The work function, surface energy and density of states near the Fermi level of 8 films that contain tantalum were calculated with PBEsol, using Quantum ESPRESSO, and are collected in the table.

```
crystal	crystal structure	film	work function (eV)	surface energy (J/m²)	DOS within 0.2 eV of the Fermi level (states/eV per atom)
TaC(001)	rock salt	6.7 Å	3.59	1.8	0.331
Ta2NbC3(100)	C2/m	6.7 Å	3.58	1.8	0.347
TaAl(110)	P4/mmm	6.0 Å	4.20	2.3	0.689
Ta2NbN3(010)	Imm2	4.5 Å	4.29	3.5	0.707
TaW3(010)	Cmmm	6.8 Å	4.94	3.5	0.861
Ta2W(010)	Fmmm	9.2 Å	4.91	2.8	0.980
TaNb2Ru9(0001)	P-3m1	13.3 Å	4.77	2.6	1.027
TaCo2(10-10)	P6_3/mmc	8.1 Å	4.42	3.1	1.392
```

The density of states near the Fermi level ranges from 0.331 states/eV per atom for TaC(001) to 1.392 states/eV per atom for TaCo2(10-10). Where the work function is larger, the density of states near the Fermi level is mostly higher too. TaW3(010) and TaCo2(10-10) go against this: TaW3(010) has the larger work function (4.94 eV against 4.42 eV), yet its density of states near the Fermi level is lower (0.861 states/eV per atom against 1.392 states/eV per atom).